Calculated effective electron mass and band gap of crystals that contain oxygen

Calculations with revTPSS in VASP 6.6.1 gave the effective electron mass and band gap listed here for 8 crystals that contain oxygen. Before these calculations, all structures had been relaxed with r2SCAN. Unlike the other columns, the mean atomic mass follows directly from each formula.

```
crystal     structure  mean atomic mass (u)  electron mass (mₑ)  band gap (eV)
ZrSiO4           P321                  30.6               0.767            5.0
Y3GeN3O2         Fmm2                  45.9               0.684            2.3
SrCaZr2O6      P4/mmm                  40.6               0.498            3.4
BaGaBO4          Pnma                  40.3               0.421            3.9
Na3SbO4         I-43m                  31.8               0.377            2.4
SrCaHfPbO6      F-43m                  60.9               0.313            2.8
K2TaSbO6       P4/mmm                  47.7               0.241            1.0
AlIn3O6            R3                  46.7               0.200            1.8
```

Crystals with a larger band gap mostly have a larger effective electron mass as well. BaGaBO4 departs from this pattern relative to Y3GeN3O2. Its band gap is larger, 3.9 eV against 2.3 eV, while its effective electron mass is smaller, 0.421 mₑ against 0.684 mₑ.

The calculations do not settle which of these crystals can actually be made. Some of them exist only on paper.